### Calculated outward shift of the neighbours and maximum shift of a host atom for point defects in crystals that contain zirconium

The table lists outward shift of the neighbours and maximum shift of a host atom for 7 point defects in crystals that contain zirconium. All values were calculated with rigid-ion Morse in LAMMPS.

```
crystal     crystal structure                                             defect  mean outward shift of neighbours (Å)  max. shift of a host atom (Å)
ZrSiO4                 I4_1/a                Zr-on-Si antisite, cell of 24 atoms                                  0.33                           0.40
Zr3GeO8                 I-42m  Ge-on-Zr antisite (8-fold site), cell of 24 atoms                                 −0.04                           0.37
Zr3TiO8                 I-42m  Ti-on-Zr antisite (4-fold site), cell of 24 atoms                                 −0.22                           0.33
Zr2SiGeO8               P-4m2                Ge-on-Zr antisite, cell of 24 atoms                                 −0.24                           0.25
Sr2ZrTiO6                I4/m                Ti-on-Zr antisite, cell of 40 atoms                                 −0.11                           0.20
Sr3ZrTi2O9              P-3m1                Zr-on-Ti antisite, cell of 30 atoms                                  0.09                           0.10
ZrTi3O8                  Cmmm  Zr-on-Ti antisite (site 2 of 2), cell of 24 atoms                                  0.09                           0.10
```

In this set, the outward shift of the neighbours does not follow the maximum shift of a host atom in any clear way. At the top of the outward shift of the neighbours range is the Zr-on-Si antisite in ZrSiO4, with 0.33 Å. At the bottom is the Ge-on-Zr antisite in Zr2SiGeO8, with −0.24 Å.